### Table of densities for crystals of two elements

Calculations with PBE in the unnamed plane-wave code gave the densities shown here. The table contains 17 crystals of two elements. Unlike the other columns, the mean atomic mass is fixed by the formula.

| crystal | structure | density (g/cm³) | mean atomic mass (u) |
|---|---|---|---|
| Al4H | R-3m | 1.68 | 21.8 |
| Li5Ru2 | P6/mmm | 3.01 | 33.8 |
| Cs3N | P6/mmm | 3.68 | 103.2 |
| Sr3O2 | Pm-3m | 3.84 | 59.0 |
| SbI2 | rutile | 4.85 | 125.2 |
| Zn2S | CdI2 type | 5.20 | 54.3 |
| CsCd2 | cubic Laves | 5.22 | 119.2 |
| Sn3C2 | P6/mmm | 6.07 | 76.0 |
| MnIn3 | Im-3m | 6.36 | 99.8 |
| SnO | NiAs type | 6.67 | 67.4 |
| LaMn3 | Cu3Au type | 6.98 | 75.9 |
| La2Ir | CdI2 type | 7.41 | 156.7 |
| PbSe | Cmcm | 7.87 | 143.1 |
| Bi4Te3 | R-3m | 8.02 | 174.1 |
| NaRu3 | P6/mmm | 8.38 | 81.5 |
| Tl5Ir | P-6m2 | 12.60 | 202.4 |
| Re3Pb | I4/mmm | 19.02 | 191.5 |

The largest value of the density is 19.02 g/cm³, for Re3Pb. The smallest is 1.68 g/cm³, for Al4H. The density and the mean atomic mass tend to rise together. Where the density is higher, the mean atomic mass is mostly higher too. Against the trend, the mean atomic mass of LaMn3 is lower than that of SbI2, at 75.9 u against 125.2 u. This holds although the density of LaMn3 is higher, at 6.98 g/cm³ against 4.85 g/cm³. SbI2 is less dense than LaMn3. Its atoms are heavier. Each atom of SbI2 occupies 42.9 Å³, each atom of LaMn3 only 18.1 Å³. That difference in volume explains the density fully. Another exception is the pair of SnO and Cs3N. SnO has the higher density, with 6.67 g/cm³ against 3.68 g/cm³. Yet the mean atomic mass of SnO is lower, with 67.4 u against 103.2 u. The lower density of Cs3N comes from the room its atoms take up. Its volume per atom is 46.5 Å³, against 16.8 Å³ for SnO. The heavier atoms of Cs3N do not offset this. Density is mass over volume, so this is the entire reason.

PBE tends to overestimate volumes slightly. Densities from PBE are correspondingly slightly low.